# Crystals that contain oxygen: calculated band gap and refractive index

The table lists the band gap and refractive index of 17 crystals that contain oxygen. We calculate all values with LDA in Quantum ESPRESSO 7.5. We relax all crystal structures with PBEsol before these calculations.

| crystal | band gap (eV) | long-wavelength refractive index |
|---|---|---|
| LiAlO2 (R-3m) | 6.4 | 1.76 |
| SiO2 (P3_221) | 5.6 | 1.58 |
| Si2N2O (Cmc2_1) | 4.9 | 1.84 |
| YClO (P4/nmm) | 4.8 | 2.11 |
| AlAsO4 (I-4) | 4.3 | 1.57 |
| HfO2 (P4_2/mnm) | 3.9 | 2.16 |
| SrO2 (I4/mmm) | 2.7 | 1.83 |
| YAuO2 (P6_3/mmc) | 2.6 | 2.39 |
| TiO2 (P4_2/nmc) | 2.4 | 2.85 |
| HfSnO4 (Cmmm) | 2.3 | 2.12 |
| HfTiO4 (I-4m2) | 2.2 | 2.32 |
| BaO2 (I4/mmm) | 2.0 | 1.92 |
| HfSnO4 (P-4m2) | 1.8 | 2.29 |
| TiO2 (rutile) | 1.8 | 2.82 |
| BaTiO3 (P4mm) | 1.8 | 2.49 |
| Al2CO (P-6m2) | 1.7 | 2.30 |
| ZnO (rock salt) | 0.9 | 2.32 |

With 2.85, TiO2 (P4_2/nmc) reaches the highest refractive index of the set. AlAsO4 marks the other end with 1.57. The refractive index and the band gap run in opposite directions: where the refractive index is higher, the band gap is usually smaller. The trend does not hold for TiO2 (P4_2/nmc) and Al2CO. Although the refractive index of TiO2 (P4_2/nmc) is higher (2.85 against 2.30), its band gap is larger (2.4 eV against 1.7 eV). Another exception involves BaO2 and YAuO2. Here YAuO2 shows the higher refractive index, 2.39 against 1.92, and nevertheless a larger band gap, 2.6 eV against 2.0 eV for BaO2. For the 4 entries that contain titanium, the average refractive index comes to 2.62, while the remaining entries average 2.01.